### Young's modulus and density for a set of crystals of space group Amm2

The Young's modulus and density in the following table were computed in VASP 6.6.1 with PBEsol, for 10 crystals of space group Amm2.

| crystal | Young's modulus (GPa) | density (g/cm³) |
|---|---|---|
| BaGeO3 | 83 | 6.149 |
| TiTaAl4 | 212 | 5.947 |
| V3CN2 | 402 | 5.781 |
| In2IBr | 25 | 5.553 |
| HfSi3C4 | 235 | 5.529 |
| GaIn3SbP3 | 81 | 5.003 |
| Zn4TeS3 | 80 | 4.729 |
| Al3GaSb4 | 74 | 4.539 |
| Li4TaAlO6 | 118 | 4.356 |
| Al3GaSbAs3 | 90 | 4.223 |

- The Young's modulus does not follow the density in any obvious pattern here.
- Taking the 3 crystals that contain gallium on their own, their density averages 4.588 g/cm³, against 5.435 g/cm³ for the rest.
- Although In2IBr and HfSi3C4 are close in density (5.553 g/cm³ against 5.529 g/cm³), their Young's moduli are well apart, at 25 GPa and 235 GPa.
- BaGeO3 has the highest density in the table, 6.149 g/cm³, and Al3GaSbAs3 the lowest, 4.223 g/cm³.